Using Quantum ESPRESSO, the formation energy, effective electron mass and effective hole mass of 10 crystals that contain aluminium were calculated with PBEsol. The results are set out in the table below. Note the difference in kind: the mean atomic mass comes from the formula, not from the calculations.

| crystal | structure | mean atomic mass (u) | formation energy (eV/atom) | electron mass (mₑ) | hole mass (mₑ) |
|---|---|---|---|---|---|
| ScAl3O6 | R32 | 22 | -3.167 | 2.32 | 1.18 |
| Al5Ga5C6N2 | P3m1 | 32 | -0.053 | 0.37 | 0.51 |
| Al3In2P5 | Imm2 | 47 | -0.420 | 0.34 | 0.42 |
| KAl2TlH8 | Cmmm | 25 | -0.059 | 0.32 | 0.32 |
| AlGa2P2N | Imm2 | 40 | -0.454 | 0.11 | 0.21 |
| Al3Ga5As4P4 | R3m | 53 | -0.408 | 0.10 | 0.21 |
| Al5In2As7 | I-4m2 | 64 | -0.356 | 0.08 | 0.17 |
| AlGaSbP | Pm | 62 | -0.236 | 0.08 | 0.14 |
| Al2Ga2InAs5 | R3m | 68 | -0.320 | 0.04 | 0.11 |
| Al2GaIn2As5 | Pm | 73 | -0.296 | 0.04 | 0.09 |

Among the crystals listed, 6 contain gallium. Their effective electron mass averages 0.12 mₑ, compared with 0.77 mₑ for the others. By and large, effective electron mass and effective hole mass rise together in this table, with a larger effective electron mass usually meaning a larger effective hole mass.

Not every crystal considered here is necessarily one that can be made. Calculations of this type do not decide the question, and some of the crystals exist only on paper.